Outward shift of the neighbours and maximum shift of a host atom of point defects in crystals that contain silicon

For 8 point defects in crystals that contain silicon, the outward shift of the neighbours and maximum shift of a host atom below were calculated with LDA in VASP 6.6.1.

```
crystal   crystal structure                                              defect  mean outward shift of neighbours (Å)  max. shift of a host atom (Å)
SiO2                 P3_121                        Si vacancy, cell of 26 atoms                                 -0.19                           0.70
SiGe9                   R3m          Ge vacancy (site 5 of 9), cell of 29 atoms                                 -0.42                           0.45
Si4Ge3Sn               Pmm2          Si vacancy (site 3 of 4), cell of 31 atoms                                 -0.29                           0.44
SiC                     R3m    Si-on-C antisite (site 3 of 5), cell of 40 atoms                                  0.23                           0.31
SiSn                   P3m1  Si-on-Sn antisite (next to 4 Sn), cell of 24 atoms                                 -0.16                           0.21
Co3NiSi8             I4/mmm          Co vacancy (site 1 of 2), cell of 23 atoms                                 -0.05                           0.08
SiGe3                  P3m1   Si-on-Ge antisite (site 3 of 9), cell of 36 atoms                                 -0.04                           0.04
Si3Ge4Sn              P-43m                 Si-on-Ge antisite, cell of 32 atoms                                 -0.04                           0.04
```

Outward shift of the neighbours and maximum shift of a host atom mostly move in opposite directions here. Compare the Si-on-C antisite in SiC and the Co vacancy in Co3NiSi8: the outward shift of the neighbours is 0.23 Å against -0.05 Å, the maximum shift of a host atom 0.31 Å against 0.08 Å, so the Si-on-C antisite in SiC combines a larger outward shift of the neighbours with a maximum shift of a host atom that is larger.